### Elastic constant C33, elastic constant C12 and volume per atom, calculated for crystals of space group R-3m

This brief covers 11 crystals of space group R-3m. Their elastic constant C33, elastic constant C12 and volume per atom were calculated with PET-OMat-S, run in UPET. Mean atomic masses are given for reference and follow from the formulae.

| crystal | C33 (GPa) | C12 (GPa) | mean atomic mass (u) | volume per atom (Å³) |
|---|---|---|---|---|
| Co3Ni3Cu2 | 367.28 | 146.45 | 60 | 11.1 |
| ZnFe6Si | 305.73 | 50.29 | 54 | 11.3 |
| Mn2GaTlCo4 | 243.73 | 87.69 | 77 | 12.7 |
| CoNi4Si10 | 218.86 | 115.69 | 38 | 13.2 |
| TiCu | 214.80 | 87.73 | 56 | 14.4 |
| LaLuH6 | 204.72 | 49.03 | 40 | 9.3 |
| TaVGe2 | 170.46 | 93.71 | 94 | 17.0 |
| HfFe3 | 150.92 | 56.27 | 87 | 13.7 |
| CaPd4O8 | 88.35 | 81.43 | 46 | 14.5 |
| Ga2PCl | 71.44 | 36.82 | 51 | 20.5 |
| GeBi2Te2Se2 | 63.44 | 36.99 | 129 | 28.8 |

The elastic constant C33 of Co3Ni3Cu2 is the highest in the table, at 367.28 GPa, and that of GeBi2Te2Se2 the lowest, at 63.44 GPa. As a tendency, a higher elastic constant C33 goes with a smaller volume per atom. Compare Mn2GaTlCo4 with LaLuH6: the elastic constant C33 is 243.73 GPa against 204.72 GPa, so higher for Mn2GaTlCo4, while the volume per atom of Mn2GaTlCo4 is larger, 12.7 Å³ against 9.3 Å³. The mean elastic constant C33 is 276.62 GPa over the 3 crystals that contain cobalt and 158.73 GPa over the remainder.